Progress table: density and volume per atom of crystals of four elements

The table below lists the density and volume per atom I have calculated so far for 8 crystals of four elements, using PBE in the unnamed code.

| crystal | structure | density (g/cm³) | volume per atom (Å³) |
|---|---|---|---|
| ScBe4Al2B3 | P-6m2 | 2.2 | 12.81 |
| PbHNO4 | P2_1/m | 4.5 | 15.07 |
| GaIn3Sb2N2 | Cmm2 | 6.2 | 22.85 |
| AlIn2As2P | I4/mmm | 4.5 | 26.82 |
| MgBPS4 | F-43m | 1.6 | 28.95 |
| RbAg2SnSe4 | I-42m | 5.2 | 29.34 |
| Mg2ZnSe2S | P6/mmm | 2.5 | 33.22 |
| BaGaSiCl | P4/mmm | 3.3 | 33.63 |

The values of density do not follow the volume per atom in any obvious way. I compute density as the mean atomic mass in u divided by the volume per atom in Å³, and multiply by 1.6605 to get g/cm³. GaIn3Sb2N2 comes out with the highest density in the table, 6.2 g/cm³, while the lowest density, 1.6 g/cm³, belongs to MgBPS4.

PBE usually gives volumes slightly larger than measured, and so densities slightly too low.